Calculated band gaps of crystals that contain aluminium

Calculated values of the band gaps are presented for 8 crystals that contain aluminium. The calculations were carried out with FLEUR at the PBEsol level. All structures had been optimised with PBE before the present calculations. Values of the mean atomic mass are derived from the formula rather than from the calculations.

| crystal | structure | band gap (eV) | mean atomic mass (u) |
|---|---|---|---|
| ScAl5N6 | R32 | 2.67 | 21.99 |
| Al3GaS6 | R3 | 1.78 | 34.30 |
| Al3As2P | Cmc2_1 | 1.72 | 43.63 |
| Al3AsP2 | Imm2 | 1.37 | 36.30 |
| Al4SbAsP2 | Pmm2 | 0.49 | 45.82 |
| Sc2AlN3 | Immm | 0.43 | 26.49 |
| AlCo2Ni | P-6m2 | 0.00 | 50.89 |
| Sc2AlGaSb4 | P4/mmm | 0.00 | 84.21 |

A higher mean atomic mass is, for the most part, accompanied by a smaller band gap. One exception is Al3As2P relative to Sc2AlN3. The mean atomic mass is 43.63 u for Al3As2P and 26.49 u for Sc2AlN3, but the band gap of Al3As2P, 1.72 eV, is larger than the 0.43 eV of Sc2AlN3.

Band gaps from PBEsol are usually underestimated in comparison with measurement.